We computed change in volume per atom, distance to the site's neighbours and density of states near the Fermi level with PBEsol in the unnamed code for 11 point defects in crystals that contain germanium, and the table gives the results.

| crystal | crystal structure | defect | change in volume (%) | mean distance to neighbours (Å) | DOS within 0.4 eV of the Fermi level (states/eV per atom) |
|---|---|---|---|---|---|
| GeSn | P3m1 | 25% Bi | 5.04 | 2.82 | 0.35 |
| ZrTiSi2Ge2 | C2 | 25% Al | 1.82 | 2.82 | 0.44 |
| W3Si5Ge | Fmm2 | 20% In | 7.22 | 2.72 | 0.28 |
| Zn3Pt3Ge2 | Pm | Mg-doped, cell of 32 atoms | 0.00 | 2.69 | 0.32 |
| Ge2Sn3 | R-3m | As-doped, cell of 30 atoms | 0.56 | 2.67 | 0.23 |
| W3Si4Ge2 | C2/m | 12.5% Ga | 0.91 | 2.66 | 0.22 |
| Si4Ge3SnC2 | Cm | Bi-doped, cell of 30 atoms | 2.43 | 2.61 | 0.11 |
| SiGe3Sn2 | P3m1 | 5.56% In | -0.12 | 2.58 | 0.11 |
| SiGe2Sn | Pmn2_1 | Ga-doped, cell of 32 atoms | -1.53 | 2.46 | 0.10 |
| Ge9Sn | R3m | Si-doped, cell of 30 atoms | -0.47 | 2.43 | 0.06 |
| V3GeN | Cmcm | C-doped, cell of 30 atoms | 0.24 | 2.00 | 0.78 |

As a rule, crystals with a larger distance to the site's neighbours here also have a larger change in volume per atom, though not every pair follows it. The tendency does not hold for Mg-doped Zn3Pt3Ge2 and Bi-doped Si4Ge3SnC2. The distance to the site's neighbours is 2.69 Å for Mg-doped Zn3Pt3Ge2 and 2.61 Å for Bi-doped Si4Ge3SnC2, while the change in volume per atom is 0.00 % and 2.43 % respectively, so the change in volume per atom of Mg-doped Zn3Pt3Ge2 is smaller. The distance to the site's neighbours hardly separates W3Si5Ge with 20% In (2.72 Å) from Mg-doped Zn3Pt3Ge2 (2.69 Å), while the change in volume per atom does: 7.22 % for W3Si5Ge with 20% In, 0.00 % for Mg-doped Zn3Pt3Ge2.